Crystals that contain barium: band gap, mean nearest-neighbour distance, minimum optical phonon frequency and density

The band gap, mean nearest-neighbour distance, minimum optical phonon frequency and density of 12 crystals that contain barium in this table come from r2SCAN+D3(BJ) calculations in the unnamed plane-wave code.

\begin{tabular}{lrrrrr}
\hline
crystal & structure & band gap (eV) & mean nearest-neighbour distance (Å) & min. optical phonon at Γ (cm⁻¹) & density (g/cm³) \\
\hline
Ba2YSbO6 & Fm-3m & 4.9 & 2.21 & 20.8 & 6.49 \\
BaTiO3 & P4mm & 2.2 & 2.08 & -121.2 & 6.05 \\
BaYSe2F & P4/mmm & 2.0 & 2.69 & 46.2 & 4.99 \\
Ba2GeO4 & I4/mmm & 3.2 & 2.15 & 106.2 & 6.65 \\
Ba2TiSiO6 & Fm-3m & 2.6 & 2.05 & 128.5 & 6.38 \\
BaCu2O2 & I4\_1/amd & 1.6 & 1.98 & 48.5 & 6.08 \\
Ba2SiGeN4 & I-4 & 2.8 & 2.02 & 111.0 & 6.00 \\
Ba2SnO4 & I4/mmm & 3.5 & 2.23 & 93.0 & 6.66 \\
Ba2SiO4 & I4/mmm & 3.4 & 2.07 & -240.9 & 6.31 \\
BaNaAgSnSe4 & C2 & 1.2 & 2.70 & 30.7 & 5.12 \\
Ba2LaNbO6 & C2/m & 3.6 & 2.17 & 65.4 & 6.24 \\
Ba2LuSbO6 & Fm-3m & 4.5 & 2.20 & 69.4 & 7.64 \\
\hline
\end{tabular}

Ba2YSbO6 has the largest band gap in the table, 4.9 eV, and BaNaAgSnSe4 the smallest, 1.2 eV. Where the density is higher, the band gap is usually larger too. An exception: Ba2GeO4 has a higher density than Ba2LaNbO6 (6.65 g/cm³ against 6.24 g/cm³), while its band gap is smaller (3.2 eV against 3.6 eV). BaCu2O2 and Ba2SiGeN4 likewise go against the tendency. The density of BaCu2O2 is higher (6.08 g/cm³ against 6.00 g/cm³), and still its band gap is smaller (1.6 eV against 2.8 eV). Averaged over the 9 crystals that contain oxygen, the band gap is 3.3 eV. The remaining crystals average 2.0 eV. In the series Ba2SiO4 3.4 eV, Ba2GeO4 3.2 eV, Ba2SnO4 3.5 eV, one element moves down its group, but the band gap neither rises nor falls throughout.

The table lists imaginary phonon frequencies as negative numbers. Any negative value shows that this form of the structure is not stable.